Calculations with LDA in VASP were carried out for 8 point defects in crystals that contain scandium, and the resulting distance to the site's neighbours, density of states near the Fermi level and change in volume per atom are collected below.

| crystal | crystal structure | defect | mean distance to neighbours (Å) | DOS within 0.4 eV of the Fermi level (states/eV per atom) | change in volume (%) |
|---|---|---|---|---|---|
| LaSc3N | Pm-3m | 25% O | 2.2901 | 1.08 | -0.14 |
| MgSc4Al2Cd | R-3m | In-doped, cell of 32 atoms | 2.9534 | 0.68 | -0.08 |
| Sc2ZrAs2Se2 | Pmmm | P-doped, cell of 28 atoms | 2.5869 | 0.37 | -0.38 |
| ScH2 | fluorite | 12.5% O | 2.0227 | 0.32 | 4.75 |
| Sc2VN3 | P-3m1 | Cd-doped, cell of 24 atoms | 2.2443 | 0.32 | 4.13 |
| ScB2 | P6/mmm | O-doped, cell of 24 atoms | 2.0577 | 0.26 | 0.35 |
| Li5ScTeN2 | P4/mmm | Co-doped, cell of 36 atoms | 1.8612 | 0.18 | -1.34 |
| YSc2N3 | P-3m1 | Hf-doped, cell of 24 atoms | 2.2168 | 0.08 | -0.20 |

- A larger distance to the site's neighbours mostly goes with a higher density of states near the Fermi level.
- One departure from this is found for Hf-doped YSc2N3 compared with ScH2 with 12.5% O. The distance to the site's neighbours is larger for Hf-doped YSc2N3 (2.2168 Å against 2.0227 Å), but the density of states near the Fermi level is lower (0.08 states/eV per atom against 0.32 states/eV per atom).
- At the ends of the range of the density of states near the Fermi level stand LaSc3N with 25% O (1.08 states/eV per atom) and Hf-doped YSc2N3 (0.08 states/eV per atom).